# Calculated mean nearest-neighbour distance, density and band gap for crystals that contain magnesium

For 13 crystals that contain magnesium, the mean nearest-neighbour distance, density and band gap were calculated with r2SCAN, using the unnamed plane-wave code. The results are collected in the table that follows.

<table>
<tr><th>crystal</th><th>mean nearest-neighbour distance (Å)</th><th>density (g/cm³)</th><th>band gap (eV)</th></tr>
<tr><td>Mg4TeS3 (Cm)</td><td>2.4947</td><td>2.649</td><td>2.5</td></tr>
<tr><td>CaMg5N4 (C2)</td><td>2.1098</td><td>2.801</td><td>1.6</td></tr>
<tr><td>Mg3ZnC4N8 (R-3m)</td><td>1.4656</td><td>2.870</td><td>3.0</td></tr>
<tr><td>Mg2Sc6N (Fm-3m)</td><td>2.4395</td><td>2.895</td><td>0.0</td></tr>
<tr><td>MgZnSi (half-Heusler)</td><td>2.6246</td><td>3.513</td><td>0.0</td></tr>
<tr><td>MgAl2O4 (spinel)</td><td>1.9209</td><td>3.577</td><td>6.2</td></tr>
<tr><td>MgZn2As2P4 (P-42m)</td><td>2.4723</td><td>3.766</td><td>0.0</td></tr>
<tr><td>CaMgSn2O6 (R3)</td><td>2.0723</td><td>5.395</td><td>3.5</td></tr>
<tr><td>Mg4Cd3O7 (R-3m)</td><td>2.2018</td><td>5.944</td><td>1.3</td></tr>
<tr><td>MgHg4Se5 (I-4m2)</td><td>2.6468</td><td>7.027</td><td>0.0</td></tr>
<tr><td>Mg4Ag3Au (Im-3m)</td><td>2.8510</td><td>7.188</td><td>0.0</td></tr>
<tr><td>MgCuPb2O4 (P4/mmm)</td><td>2.0474</td><td>7.324</td><td>0.0</td></tr>
<tr><td>MgAg7 (P-6m2)</td><td>2.9052</td><td>9.317</td><td>0.0</td></tr>
</table>

Of all the entries, MgAg7 shows the largest mean nearest-neighbour distance and Mg3ZnC4N8 the smallest: 2.9052 Å against 1.4656 Å. Broadly speaking, mean nearest-neighbour distance and band gap move in opposite directions in this table. The trend fails for Mg4TeS3 against MgCuPb2O4: Mg4TeS3 leads in mean nearest-neighbour distance (2.4947 Å against 2.0474 Å), but its band gap is larger (2.5 eV against 0.0 eV). A close match in mean nearest-neighbour distance does not guarantee a close match in band gap. CaMgSn2O6 and MgCuPb2O4 lie at 2.0723 Å and 2.0474 Å in the one, yet at 3.5 eV and 0.0 eV in the other.